This table records the surface energy and mean nearest-neighbour distance calculated for 6 films with (101) faces. SIESTA was used with AM05 throughout.

| crystal | crystal structure | film | surface energy (J/m²) | mean nearest-neighbour distance (Å) |
|---|---|---|---|---|
| NiRu(101) | P4/mmm | 10.5 Å | 2.6 | 2.4970 |
| SrCo2As2(101) | I4/mmm | 3.8 Å | 1.1 | 2.4312 |
| TaP4(101) | P4/mmm | 10.8 Å | 1.0 | 2.2628 |
| BaZn2As2(101) | I4/mmm | 3.9 Å | 0.7 | 2.6142 |
| Na4SeS(101) | P4/mmm | 3.8 Å | 0.3 | 2.8428 |
| KInTe2(101) | I4/mcm | 5.7 Å | 0.1 | 3.0025 |

The highest surface energy in the table, 2.6 J/m², was found for NiRu(101). The lowest, 0.1 J/m², was found for KInTe2(101). In most cases, a larger mean nearest-neighbour distance went with a lower surface energy. NiRu(101) and TaP4(101) went against this. With a mean nearest-neighbour distance of 2.4970 Å, NiRu(101) exceeded TaP4(101), at 2.2628 Å, yet the surface energy of NiRu(101) was 2.6 J/m² and thus higher than the 1.0 J/m² of TaP4(101).